## Crystals that contain hafnium: elastic constant C13, formation energy and elastic constant C12

This entry collects 12 crystals that contain hafnium. For each one I list the elastic constant C13, formation energy and elastic constant C12, calculated in UPET at the PET-MAD-S 1.6 level.

| crystal | structure | C13 (GPa) | formation energy (eV/atom) | C12 (GPa) |
|---|---|---|---|---|
| BaLu2Hf | P-6m2 | 16.6 | 0.23 | 56.47 |
| HfSnH4 | R-3m | 23.3 | 0.06 | 73.91 |
| HfTaV4 | R-3m | 108.1 | −0.03 | 99.59 |
| YHfCu2Si4 | P4mm | 81.2 | −0.46 | 65.19 |
| HfTa5C6 | P-3m1 | 186.9 | −0.81 | 135.75 |
| SrHfBiSb | R3m | 37.4 | −0.81 | 22.85 |
| HfMoCN | P3m1 | 126.8 | −0.87 | 203.23 |
| HfMoCN | R3m | 190.1 | −0.90 | 189.18 |
| ZrHfSiN | R3m | 110.0 | −1.18 | 96.15 |
| Zr2Hf2C3N | R3m | 122.8 | −1.36 | 109.87 |
| HfS | WC type | 96.0 | −1.71 | 76.26 |
| BaHfS3 | P3m1 | 49.1 | −1.83 | 88.57 |

- The elastic constant C12 runs from 22.85 GPa for SrHfBiSb up to 203.23 GPa for HfMoCN (P3m1).
- As a rough rule, a higher elastic constant C12 comes with a higher elastic constant C13 in these crystals.
- I note BaLu2Hf as an exception. Against SrHfBiSb, it has the higher elastic constant C12 (56.47 GPa against 22.85 GPa), while its elastic constant C13 is lower (16.6 GPa against 37.4 GPa).
- Taking only the 4 crystals that contain carbon, I get a mean elastic constant C12 of 159.51 GPa. The others give 72.37 GPa.

Some of these crystals exist only on paper, and nothing in these calculations tells me whether they can be made.